Calculations with PBE in CP2K provided the band gaps of the 6 crystals with the spinel structure that contain sulfur collected in the following table. Structural relaxation preceded these calculations and was performed with PBEsol. Unlike the other quantities, the mean atomic mass is determined by the formula alone and was not calculated.

| crystal | band gap (eV) | mean atomic mass (u) |
|---|---|---|
| CoNi2S4 | 0.000 | 43.5 |
| Co2NiS4 | 0.000 | 43.5 |
| Fe2GeS4 | 0.000 | 44.7 |
| Lu2MnS4 | 0.806 | 76.2 |
| ZnIn2S4 | 1.340 | 60.5 |
| MgSc2S4 | 1.472 | 34.6 |

The values given here reveal no systematic dependence of the mean atomic mass on the band gap.